### A table of crystals of the NiAs type and their lattice parameter a, basal-plane phonon-limited resistivity at 300 K and electron–phonon coupling constant

We calculated the lattice parameter a, basal-plane phonon-limited resistivity at 300 K and electron–phonon coupling constant of 6 crystals of the NiAs type. The method was r2SCAN, and the program was the unnamed code. The results fill the table below. Unlike the other values, the mean atomic mass is fixed by the formula alone.

```
crystal   a (Å)  basal-plane phonon-limited resistivity at 300 K (μΩ cm)  mean atomic mass (u)  electron–phonon coupling λ
NbC      3.1115                                                       57                    52                         1.0
ZrS      3.4026                                                       39                    62                         0.9
PdSe     3.8316                                                       52                    93                         0.8
LaTe     4.4966                                                       59                   133                         0.3
RhTe     4.0284                                                       27                   115                         0.7
VAs      3.2901                                                       45                    63                         0.3
```

The mean atomic mass and the lattice parameter a tend to rise together. Where the mean atomic mass is higher, the lattice parameter a is usually larger too. VAs and ZrS go against the trend. The mean atomic mass is 63 u for VAs and 62 u for ZrS. But the lattice parameter a is 3.2901 Å for VAs and 3.4026 Å for ZrS, so it is smaller for VAs. At the top for lattice parameter a stands LaTe, with 4.4966 Å. At the bottom stands NbC, with 3.1115 Å.